Calculated values of formation energy and Young's modulus for crystals of space group Cm that contain sulfur

The formation energy and Young's modulus of 11 crystals of space group Cm that contain sulfur are listed in the table below. All values were calculated with PET-OMat-S+D3(BJ) in UPET.

| crystal | formation energy (eV/atom) | Young's modulus (GPa) |
|---|---|---|
| Al3Ga2InSe4S2 | -0.6543 | 43 |
| BiSb2AsS6 | -0.3047 | 30 |
| ZrHf2SeS5 | -1.6353 | 68 |
| Al8Te2Se3S3 | -0.6202 | 33 |
| MgCd5SeS5 | -0.7903 | 44 |
| Al3Se2S | -0.7340 | 44 |
| ZrHf3SeS7 | -1.6531 | 67 |
| Mo3TeSe4S | -0.6595 | 83 |
| Al2GaSe2S | -0.6882 | 48 |
| Zr2Hf3SeS9 | -1.6552 | 69 |
| AlGaIn4Se3S3 | -0.5646 | 39 |

Values of the formation energy range from -1.6552 eV/atom for Zr2Hf3SeS9 to -0.3047 eV/atom for BiSb2AsS6. An inverse relation between formation energy and Young's modulus is seen: the crystals with a higher formation energy mostly show a lower Young's modulus. An exception to this tendency is provided by Mo3TeSe4S and MgCd5SeS5: Mo3TeSe4S has the higher formation energy of the two (-0.6595 eV/atom against -0.7903 eV/atom), yet its Young's modulus (83 GPa) is higher than that of MgCd5SeS5 (44 GPa). A mean formation energy of -1.6479 eV/atom is obtained for the 3 crystals that contain zirconium, and one of -0.6270 eV/atom for the rest.